Results for crystals of space group P4bm: maximum atomic spin moment and lattice parameter a

For 10 crystals of space group P4bm, maximum atomic spin moment and lattice parameter a were calculated with PBE+U using VASP 6.6.1. The results are given below.

| crystal | max. spin moment of an atom (μB) | a (Å) |
|---|---|---|
| V2Tl2FeO8 | 3.7 | 9.07 |
| K2V3O8 | 1.0 | 9.03 |
| Rb2V2MnO8 | 2.8 | 8.98 |
| Sr2VGe2O8 | 1.0 | 8.68 |
| Sr2MnGe2O8 | 2.9 | 8.61 |
| Ba2VSi2O8 | 1.0 | 8.59 |
| Ca2MnGe2O8 | 2.9 | 8.50 |
| Sr2VSi2O8 | 1.0 | 8.47 |
| Na2VP2O8 | 1.1 | 8.35 |
| Na2MnP2O8 | 2.8 | 8.26 |

- The largest lattice parameter a in the table belongs to V2Tl2FeO8 (9.07 Å), the smallest to Na2MnP2O8 (8.26 Å).
- In this table, maximum atomic spin moment and lattice parameter a appear unrelated.
- Of the crystals listed, 7 contain vanadium. Their mean lattice parameter a is 8.74 Å, against 8.46 Å for the others.